**Calculated lattice parameter b, volume per atom and density of crystals of space group Pmm2 that contain hydrogen**

For 7 crystals of space group Pmm2 that contain hydrogen, I ran PBEsol calculations in GPAW 26.7.0 and collected the lattice parameter b, volume per atom and density in the table below.

| crystal | b (Å) | volume per atom (Å³) | density (g/cm³) |
|---|---|---|---|
| ScGaTe2H2 | 4.01 | 17.47 | 5.891 |
| YGaH2S2 | 3.68 | 13.67 | 4.551 |
| ScInTe2H2 | 4.00 | 18.70 | 6.171 |
| ScAlTe2H2 | 3.93 | 16.83 | 5.413 |
| YGaTe2H2 | 4.18 | 18.86 | 6.101 |
| LaGaTe2H2 | 4.43 | 20.30 | 6.352 |
| V2SiSnH2 | 3.66 | 11.08 | 6.264 |

Of all entries, LaGaTe2H2 has the largest lattice parameter b (4.43 Å), while the lattice parameter b of V2SiSnH2 is smallest (3.66 Å). There is a tendency for the lattice parameter b to be larger where the volume per atom is larger. Compare ScInTe2H2 with ScGaTe2H2: at 18.70 Å³ against 17.47 Å³, the volume per atom of ScInTe2H2 is larger, while its lattice parameter b of 4.00 Å is smaller than the 4.01 Å of ScGaTe2H2. For ScGaTe2H2 4.01 Å, YGaTe2H2 4.18 Å, LaGaTe2H2 4.43 Å, where only one element moves down the group, the lattice parameter b goes up each time.